The following 10 crystals that contain strontium are listed with their minimum direct gaps, as calculated in VASP with rSCAN. Structures: relaxed with PBE prior to these calculations. Mean atomic masses are taken from the formulas, not from the calculations.

```
crystal,structure,mean atomic mass (u),minimum direct gap (eV)
SrMg2N2,P-3m1,33,2.247
SrZrAl2O6,P4/mmm,33,2.674
KSrVO4,Pnma,35,4.114
SrHfAl2O6,P-3m1,42,3.240
SrTi2PbO6,I4mm,49,2.427
Sr2HfTiO6,Pmm2,50,3.262
Sr2NCl,R-3m,56,2.228
SrZr2PbO6,Pmm2,57,3.751
Sr2BrN,R-3m,67,2.292
Sr2IN,R-3m,79,2.270
```

The largest minimum direct gap belongs to KSrVO4, at 4.114 eV. The smallest belongs to Sr2NCl, at 2.228 eV. For these crystals, minimum direct gap and mean atomic mass are not related in any evident way. SrMg2N2 and Sr2IN have nearly the same minimum direct gap (2.247 eV and 2.270 eV) but clearly different mean atomic masses (33 u and 79 u). The 6 crystals that contain oxygen have a mean minimum direct gap of 3.245 eV, the others one of 2.259 eV.